The table lists the maximum zone-centre phonon frequency without LO shift, minimum direct gap and minimum optical phonon frequency of 6 crystals of the CdI2 type, calculated with rev-vdW-DF2 in Quantum ESPRESSO.

| crystal | max. phonon at Γ, no LO shift (cm⁻¹) | minimum direct gap (eV) | min. optical phonon at Γ (cm⁻¹) |
|---|---|---|---|
| PdO2 | 564.1 | 1.318 | 480 |
| PtS2 | 326.4 | 0.643 | 290 |
| SnS2 | 327.1 | 1.500 | 196 |
| MgI2 | 257.6 | 3.563 | 65 |
| PbI2 | 110.8 | 2.164 | 59 |
| CdI2 | 129.2 | 2.369 | 54 |

- The minimum direct gap generally runs against the minimum optical phonon frequency: a higher minimum optical phonon frequency mostly comes with a smaller minimum direct gap.
- Against this tendency, PdO2 combines a higher minimum optical phonon frequency than PtS2 (480 cm⁻¹ against 290 cm⁻¹) with a minimum direct gap that is larger (1.318 eV against 0.643 eV).
- The mean minimum direct gap is 2.699 eV among the 3 crystals that contain iodine and 1.154 eV among the others.
- Of all entries, MgI2 has the largest minimum direct gap, 3.563 eV, and PtS2 the smallest, 0.643 eV.